The table lists mean nearest-neighbour distance, Fermi velocity, degree of spin polarisation near the Fermi level and maximum atomic spin moment for 10 crystals that contain manganese. All values were calculated with PBEsol in VASP 6.6.1.

```
crystal,structure,mean nearest-neighbour distance (Å),mean Fermi velocity (×10⁵ m/s),degree of spin polarisation (%),max. spin moment of an atom (μB)
MnN,NiAs type,2.00,2.148,27.6,1.68
MnSe,zinc blende,2.52,2.148,39.0,4.29
Mn2AsN,P-6m2,2.11,2.300,5.6,1.08
Mn3Al,I4/mmm,2.53,2.543,47.9,2.46
MnCoNiGe,F-43m,2.46,2.909,44.3,3.18
Nb2MnFe,P4/mmm,2.62,3.343,48.1,1.00
MnAlCoNi,P4mm,2.46,3.660,32.2,3.13
MnAl2Cu,P4/mmm,2.56,4.287,16.4,2.06
Mg3Mn,Cu3Au type,3.00,4.651,51.9,3.57
MnAlAgPt,F-43m,2.68,6.289,27.6,3.65
```

The largest mean nearest-neighbour distance in the table is that of Mg3Mn, 3.00 Å. The smallest is that of MnN, 2.00 Å. Crystals with a higher Fermi velocity mostly have a larger mean nearest-neighbour distance as well. The tendency does not hold for every pair. For MnAlCoNi, the Fermi velocity is higher than for Mn3Al (3.660 ×10⁵ m/s and 2.543 ×10⁵ m/s), but the mean nearest-neighbour distance is smaller (2.46 Å and 2.53 Å).